# Calculated density, lattice parameter c and degree of spin polarisation near the Fermi level for crystals of space group R3 that contain oxygen

The table holds the density, lattice parameter c and degree of spin polarisation near the Fermi level of 8 crystals of space group R3 that contain oxygen. All values are my own calculations with PBEsol, run in VASP 6.6.1.

| crystal | density (g/cm³) | c (Å) | degree of spin polarisation (%) |
|---|---|---|---|
| MnCoSn2O6 | 6.43 | 14.184 | 97 |
| NbMn2NiO6 | 5.77 | 14.174 | 79 |
| ScFe2RuO6 | 5.67 | 14.119 | 67 |
| ZnCuSn2O6 | 6.83 | 14.020 | 100 |
| Fe2BiAsO6 | 6.98 | 13.863 | 100 |
| Mn3InO6 | 5.89 | 13.796 | 91 |
| FeRuSb2O6 | 6.82 | 13.526 | 26 |
| CrNiBi2O6 | 8.98 | 13.318 | 100 |

A similar density does not mean a similar degree of spin polarisation near the Fermi level here: ZnCuSn2O6 has 6.83 g/cm³ and 100 %, FeRuSb2O6 has 6.82 g/cm³ and 26 %. I see the density and the degree of spin polarisation near the Fermi level rising together in most cases: a crystal with a higher density usually has a higher degree of spin polarisation near the Fermi level. An exception I find is FeRuSb2O6, whose density (6.82 g/cm³) is higher than that of NbMn2NiO6 (5.77 g/cm³) while its degree of spin polarisation near the Fermi level (26 %) is lower than that of NbMn2NiO6 (79 %). The 3 crystals that contain iron have a mean degree of spin polarisation near the Fermi level of 64 %, the others one of 93 %.

Whether all of these crystals can be made is not something these calculations show. Some of them have only been proposed on paper.